Here are 7 films that contain yttrium with their ionisation energy, band gap and electron affinity. None of these numbers were measured. They come from RPBE calculations run in SIESTA. These calculations start from structures that were already relaxed with PBEsol.

| crystal | crystal structure | film | ionisation energy (eV) | band gap (eV) | electron affinity (eV) |
|---|---|---|---|---|---|
| YScN2(010) | C2/m | 5.0 Å | 2.4 | 0.2 | 2.2 |
| YSc2N3(110) | I4/mmm | 4.6 Å | 2.5 | 0.4 | 2.1 |
| YCrO3(100) | Pnma | 11.1 Å | 3.7 | 0.6 | 3.2 |
| Y2AlInN4(11-20) | P3m1 | 5.4 Å | 3.4 | 1.0 | 2.4 |
| YSc2InN4(100) | I-4m2 | 9.3 Å | 3.3 | 1.1 | 2.2 |
| LaLuY2O6(11-20) | P3m1 | 3.7 Å | 4.1 | 3.2 | 0.9 |
| YNbO4(001) | P2/c | 10.5 Å | 6.8 | 3.5 | 3.3 |

At the top for band gap stands YNbO4(001), with 3.5 eV. At the bottom stands YScN2(010), with 0.2 eV. As a rule, the band gap goes up with the ionisation energy. It is a tendency, not a law.

The tendency does not hold for YCrO3(100) and YSc2InN4(100). With 3.7 eV against 3.3 eV, YCrO3(100) has the higher ionisation energy, but with 0.6 eV against 1.1 eV, its band gap is smaller. 3 crystals in the table contain oxygen. Their mean band gap is 2.4 eV. For the rest, it is 0.7 eV.